## Net spin moment per atom and band gap for a set of crystals that contain potassium

The net spin moment per atom and band gap of 12 crystals that contain potassium are given in the table below. None of these values is measured: each was calculated with LDA in CP2K. Prior to the calculations reported here, each structure was relaxed with PBE.

```
crystal          structure  net moment per atom (μB)  band gap (eV)
KCoO2                I-42d                     0.000          0.000
KMnO2                I-42d                     0.000          0.000
KNaNiF4               I4mm                     0.000          1.209
KCrP2S7                 C2                     0.273          0.992
KMnP2S7                 C2                     0.363          0.000
KLaCr2O6            P4/mmm                     0.400          0.000
K2MgCrF6            I4/mmm                     0.400          0.950
K2MgMnF6              C2/m                     0.500          2.433
RbKMnF4               I4mm                     0.714          1.314
KCrF3                 C2/m                     0.800          0.210
KMnF3     cubic perovskite                     1.000          1.092
K2Mn2O3             P2_1/c                     1.429          0.000
```

I could not find a clear connection between the net spin moment per atom and the band gap in these results. Taking the 6 crystals that contain fluorine on their own gives a mean band gap of 1.201 eV, while the rest of the table averages 0.165 eV.

It is worth bearing in mind that LDA usually gives band gaps smaller than those measured.